### Results for crystals that contain sulfur: densities of states near the Fermi level

For 10 crystals that contain sulfur, the table shows densities of states near the Fermi level. These are results of rev-vdW-DF2 calculations run in CP2K 2026.2. The structures used here were relaxed in advance at the PBE+D3(BJ) level. Mean atomic mass is not a calculated result. It follows from the formula.

| crystal | DOS within 0.2 eV of the Fermi level (states/eV per atom) | mean atomic mass (u) |
|---|---|---|
| Hf2Te2SeS (Cm) | 0.121 | 120.54 |
| TaIrS4 (P2/m) | 0.241 | 83.57 |
| Re2SeS3 (Cm) | 0.277 | 91.26 |
| Ga2Au2Se3S (P3m1) | 0.348 | 100.29 |
| ReWSe2S2 (P-6m2) | 0.365 | 98.69 |
| NbWS4 (Cm) | 0.453 | 67.50 |
| ReWSe2S2 (P3m1) | 0.478 | 98.69 |
| ReSeS (P-3m1) | 0.627 | 99.08 |
| Re2Se3S (P3m1) | 0.720 | 106.90 |
| ReTeS (P6_3mc) | 0.771 | 115.29 |

The lowest density of states near the Fermi level is that of Hf2Te2SeS, 0.121 states/eV per atom. The highest is that of ReTeS, 0.771 states/eV per atom. The density of states near the Fermi level and the mean atomic mass appear unrelated across this table. Taking the 6 crystals that contain rhenium, the density of states near the Fermi level averages 0.540 states/eV per atom, against 0.291 states/eV per atom for the remainder.